**Calculated density of states near the Fermi level, change in volume per atom and substitution energy for point defects in crystals that contain germanium**

The table below lists the density of states near the Fermi level, change in volume per atom and substitution energy of 6 point defects in crystals that contain germanium, calculated with r2SCAN in GPAW.

```
crystal  crystal structure                      defect  DOS within 0.4 eV of the Fermi level (states/eV per atom)  change in volume (%)  substitution energy (eV)
Si3GeC2              I-4m2   P-doped, cell of 30 atoms                                                       0.10                 −0.94                     −1.05
Ge4SnC                P3m1  In-doped, cell of 24 atoms                                                       0.15                 −0.65                     −0.17
YAl2Ge2              P-3m1  Si-doped, cell of 30 atoms                                                       0.30                 −0.29                      0.12
PdIrGe              P4/nmm  Ga-doped, cell of 24 atoms                                                       0.62                  0.00                      0.17
Si7Ge                   R3  Sb-doped, cell of 32 atoms                                                       0.15                  1.20                      0.61
Ge                 diamond   P-doped, cell of 32 atoms                                                       0.19                  0.21                      0.76
```

In most cases, the crystals with the larger change in volume per atom also showed the higher substitution energy. Sb-doped Si7Ge and P-doped Ge went against the tendency. The change in volume per atom was larger for Sb-doped Si7Ge (1.20 %) than for P-doped Ge (0.21 %), while the substitution energy of Sb-doped Si7Ge (0.61 eV) was lower than that of P-doped Ge (0.76 eV). At the top of the range for substitution energy was P-doped Ge with 0.76 eV. At the bottom was P-doped Si3GeC2 with −1.05 eV.

The energies listed are for neutral defects, taking the pure elements as the source and sink of atoms.